The effective electron mass and mean nearest-neighbour distance of 6 sheets that contain molybdenum appear in the table that follows. They come from calculations with rev-vdW-DF2, carried out in VASP 6.6.1.

| crystal | form | electron mass (mₑ) | mean nearest-neighbour distance (Å) |
|---|---|---|---|
| WMoO6 | 2 layers | 0.507 | 1.7874 |
| MoTe2 | 4 layers | 0.511 | 2.7303 |
| WMoTeSe3 | single layer | 0.533 | 2.5713 |
| MoTeSe | 2 layers | 0.609 | 2.6091 |
| Mo4Se7S | single layer | 0.623 | 2.4923 |
| CdMoTeO6 | single layer | 1.095 | 1.8781 |

The mean nearest-neighbour distance does not follow the effective electron mass in any obvious way here. Of all the crystals listed, MoTe2 has the largest mean nearest-neighbour distance (2.7303 Å) and WMoO6 the smallest (1.7874 Å). With effective electron masses of 0.507 mₑ and 0.511 mₑ, WMoO6 and MoTe2 are close in effective electron mass. Their mean nearest-neighbour distances, however, are 1.7874 Å and 2.7303 Å respectively.